The minimum direct gap, electron affinity and ionisation energy of films with (010) faces from calculation

We calculated the minimum direct gap, electron affinity and ionisation energy of 9 films with (010) faces with PBE in GPAW. The table collects the results. The calculations use structures previously relaxed with r2SCAN.

```
crystal	crystal structure	film	minimum direct gap (eV)	electron affinity (eV)	ionisation energy (eV)
Zn2BeSeS2(010)	Imm2	22.2 Å	2.6	3.2	5.842
SiGe3(010)	Imm2	19.6 Å, H-capped	0.3	3.9	4.164
Si2Ge(010)	Imm2	11.7 Å, H-capped	1.0	3.4	4.441
ZrGeO4(010)	Cmmm	13.4 Å	1.3	6.0	7.288
MgPbS2(010)	Pmmn	17.1 Å	1.9	3.2	4.636
Al2GaAs3(010)	Imm2	12.1 Å	1.6	3.9	5.038
In3SbP2(010)	Imm2	19.3 Å	0.3	4.3	4.580
RbO(010)	Immm	11.9 Å	1.1	1.5	2.547
Ta2O5(010)	Cmmm	19.7 Å	1.8	4.8	5.587
```

The crystals with a higher ionisation energy mostly also have a larger minimum direct gap. Compared with MgPbS2(010), ZrGeO4(010) has the higher ionisation energy (7.288 eV against 4.636 eV), yet its minimum direct gap is smaller, at 1.3 eV against 1.9 eV. In3SbP2(010) and RbO(010) also run counter to the trend, with ionisation energy values of 4.580 eV and 2.547 eV but minimum direct gap values of 0.3 eV and 1.1 eV, respectively, i.e., a higher ionisation energy but a smaller minimum direct gap for In3SbP2(010). For MgPbS2(010) and In3SbP2(010), the ionisation energy is almost the same (4.636 eV, 4.580 eV), while the minimum direct gap differs clearly (1.9 eV, 0.3 eV). In the table, the highest ionisation energy belongs to ZrGeO4(010) (7.288 eV) and the lowest ionisation energy to RbO(010) (2.547 eV).